## Table of formation energy and mean nearest-neighbour distance for crystals that contain yttrium

Here are the formation energy and mean nearest-neighbour distance of 6 crystals that contain yttrium, as obtained from AM05 calculations with SIESTA.

<table>
<tr><th>crystal</th><th>formation energy (eV/atom)</th><th>mean nearest-neighbour distance (Å)</th></tr>
<tr><td>YInAu2 (Heusler)</td><td>-0.74</td><td>2.98</td></tr>
<tr><td>YGaAs2 (P-4m2)</td><td>-0.51</td><td>2.58</td></tr>
<tr><td>Y2In3N5 (R-3m)</td><td>-0.75</td><td>2.38</td></tr>
<tr><td>Y2Ga3N5 (R-3m)</td><td>-0.83</td><td>2.23</td></tr>
<tr><td>Y2Al3N5 (R-3m)</td><td>-1.41</td><td>2.17</td></tr>
<tr><td>YAlN2 (P3m1)</td><td>-1.41</td><td>2.01</td></tr>
</table>

Of all entries, YInAu2 has the largest mean nearest-neighbour distance (2.98 Å), while the mean nearest-neighbour distance of YAlN2 is smallest (2.01 Å). There is a tendency for the mean nearest-neighbour distance to be larger where the formation energy is higher. The trend breaks for YGaAs2 and YInAu2. Although YGaAs2 has the higher formation energy of the two (-0.51 eV/atom and -0.74 eV/atom), its mean nearest-neighbour distance is smaller, at 2.58 Å against 2.98 Å. A close match in formation energy does not mean a close mean nearest-neighbour distance. YInAu2 and Y2In3N5 have -0.74 eV/atom and -0.75 eV/atom, but 2.98 Å and 2.38 Å.